Calculated density of states near the Fermi level and work function for films with (100) faces

I calculated the density of states near the Fermi level and work function of 7 films with (100) faces with RPBE, using PySCF 2.15.1, and collected the results in the following table. For the geometry, structures that had previously been relaxed with PBE were used.

<table>
<tr><th>crystal</th><th>crystal structure</th><th>film</th><th>DOS within 0.2 eV of the Fermi level (states/eV per atom)</th><th>work function (eV)</th></tr>
<tr><td>LaIrSi3(100)</td><td>I4mm</td><td>8.6 Å</td><td>0.48</td><td>4.0</td></tr>
<tr><td>PdBi2(100)</td><td>I4/mmm</td><td>6.7 Å</td><td>0.52</td><td>4.2</td></tr>
<tr><td>Ag3Sn(100)</td><td>Pmmn</td><td>7.3 Å</td><td>0.32</td><td>4.2</td></tr>
<tr><td>TaAl3(100)</td><td>I4/mmm</td><td>7.7 Å</td><td>0.51</td><td>4.3</td></tr>
<tr><td>Au3Bi(100)</td><td>Pmmn</td><td>7.0 Å</td><td>0.44</td><td>4.4</td></tr>
<tr><td>WSiGe(100)</td><td>I4mm</td><td>8.2 Å</td><td>0.55</td><td>4.7</td></tr>
<tr><td>PtSi(100)</td><td>Pnma</td><td>11.3 Å</td><td>0.29</td><td>5.0</td></tr>
</table>

The largest work function in the table was found for PtSi(100), at 5.0 eV, while the smallest work function was that of LaIrSi3(100), at 4.0 eV. No clear relation between density of states near the Fermi level and work function could be seen in this table. The 3 crystals that contain silicon had a mean work function of 4.6 eV, while the mean for the remaining crystals was 4.3 eV.